We calculated the maximum gap near the Fermi level and maximum atomic spin moment of 7 point defects in crystals that contain selenium. The method was PBE, and the program was GPAW. The results fill the table below. The structures themselves were not relaxed here. That was done before, with PBEsol.

| crystal | crystal structure | defect | max. gap near the Fermi level (eV) | max. spin moment of an atom (μB) |
|---|---|---|---|---|
| NaAl3H6Se2O14 | R-3m | H vacancy, cell of 25 atoms | 2.727 | 0.4 |
| BeSe | wurtzite | Be vacancy, −3% biaxial strain in the (0001) plane, cell of 35 atoms | 2.627 | 0.0 |
| PdSeO4 | C2/c | 25% Ag | 1.090 | 0.4 |
| Na3SbSe4 | I-43m | As-doped, cell of 32 atoms | 0.451 | 0.2 |
| Cd2SeS | P-4m2 | 25% Mn | 0.419 | 4.1 |
| KFeSe2 | C2/c | Cd-doped, cell of 32 atoms | 0.233 | 2.8 |
| InTlSe2 | I4/mcm | 25% Mg | 0.229 | 0.1 |

The maximum atomic spin moment and the maximum gap near the Fermi level vary here without a clear connection. The H vacancy in NaAl3H6Se2O14 has the largest maximum gap near the Fermi level in the table, at 2.727 eV. InTlSe2 with 25% Mg has the smallest, at 0.229 eV.